### Table of density of states near the Fermi level, lattice parameter c and volume per atom for crystals of space group P-62m that contain nickel

Below are density of states near the Fermi level, lattice parameter c and volume per atom for 9 crystals of space group P-62m that contain nickel. All numbers come from PBE calculations run in CP2K.

| crystal | DOS within 0.2 eV of the Fermi level (states/eV per atom) | c (Å) | volume per atom (Å³) |
|---|---|---|---|
| LaAlNi | 0.73 | 4.135 | 20.498 |
| LaNiAg | 0.56 | 4.051 | 21.502 |
| LaZnNi | 0.70 | 3.947 | 20.410 |
| YAlNi | 0.77 | 3.922 | 18.285 |
| NiPdP | 0.67 | 3.665 | 12.867 |
| ZrAlNi | 0.54 | 3.539 | 16.039 |
| HfAlNi | 0.47 | 3.531 | 15.657 |
| NiPdSi | 0.25 | 3.529 | 12.846 |
| Ni6Si2Ge | 0.43 | 2.810 | 11.521 |

The lattice parameter c ranges from 2.810 Å for Ni6Si2Ge to 4.135 Å for LaAlNi. Crystals with a larger lattice parameter c mostly have a larger volume per atom as well, though not in every case. Not every pair fits. LaAlNi has 4.135 Å for the lattice parameter c and LaNiAg has 4.051 Å, but the volume per atom of LaAlNi (20.498 Å³) is smaller than that of LaNiAg (21.502 Å³). The 3 crystals that contain lanthanum have a mean lattice parameter c of 4.044 Å. The others average 3.499 Å.